Crystals of space group I4/mmm: calculated volume per atom and density

For 10 crystals of space group I4/mmm, the volume per atom and density were calculated with PBEsol, using the unnamed code. The results are given in the table below. The mean atomic masses are obtained from the formulas, not from the calculations.

\begin{tabular}{lrrr}
\hline
crystal & volume per atom (Å³) & density (g/cm³) & mean atomic mass (u) \\
\hline
TiH2 & 7.0 & 4.0 & 16.63 \\
GeH2 & 9.2 & 4.5 & 24.88 \\
Ni & 10.5 & 9.3 & 58.69 \\
Sr2IrO4 & 13.6 & 7.5 & 61.64 \\
Al3V & 14.4 & 3.8 & 32.97 \\
ScRu3 & 14.8 & 9.8 & 87.04 \\
BaO2 & 16.0 & 5.8 & 56.44 \\
Ga3Sb & 20.6 & 6.7 & 82.73 \\
Hf & 23.4 & 12.6 & 178.49 \\
Te & 33.9 & 6.2 & 127.60 \\
\hline
\end{tabular}

The volume per atom ranges from 7.0 Å³ for TiH2 to 33.9 Å³ for Te. As a general tendency, the volume per atom is larger where the mean atomic mass is higher. An exception is found in Ni and Al3V: although the mean atomic mass of Ni is higher (58.69 u against 32.97 u), its volume per atom is smaller than that of Al3V (10.5 Å³ against 14.4 Å³).